**Results for potassium-doped crystals: substitution energy, change in volume per atom and maximum gap near the Fermi level**

Calculations with r2SCAN in the unnamed code yield the substitution energy, change in volume per atom and maximum gap near the Fermi level for 7 potassium-doped crystals. These values make up the table.

```
crystal,crystal structure,defect,substitution energy (eV),change in volume (%),max. gap near the Fermi level (eV)
Ba2CaWO6,I4/m,"K-doped, cell of 30 atoms",4.698,0.175,3.29
SrSc2O4,Cmcm,"K-doped, cell of 42 atoms",4.782,0.554,3.15
SrMoO4,I4_1/a,"K-doped, cell of 48 atoms",5.878,1.036,4.11
SrO2,Cmcm,"K-doped, cell of 36 atoms",4.038,1.300,2.90
SrWO4,I4_1/a,"K-doped, cell of 24 atoms",5.935,1.955,4.92
Ca5P8,C2/m,"K-doped, cell of 26 atoms",2.908,2.033,1.44
NaLuS2,R-3m,"K-doped, cell of 28 atoms",0.149,2.525,2.68
```

The substitution energy ranges from 0.149 eV for K-doped NaLuS2 to 5.935 eV for K-doped SrWO4. On the whole, the crystals with the higher substitution energy are also those with the larger maximum gap near the Fermi level. The tendency does not hold for K-doped SrSc2O4 and K-doped Ba2CaWO6. Although the substitution energy is higher for K-doped SrSc2O4, at 4.782 eV compared with 4.698 eV, its maximum gap near the Fermi level of 3.15 eV is smaller than the 3.29 eV of K-doped Ba2CaWO6. The defect energies are for neutral defects. They assume that atoms are exchanged with the pure elements.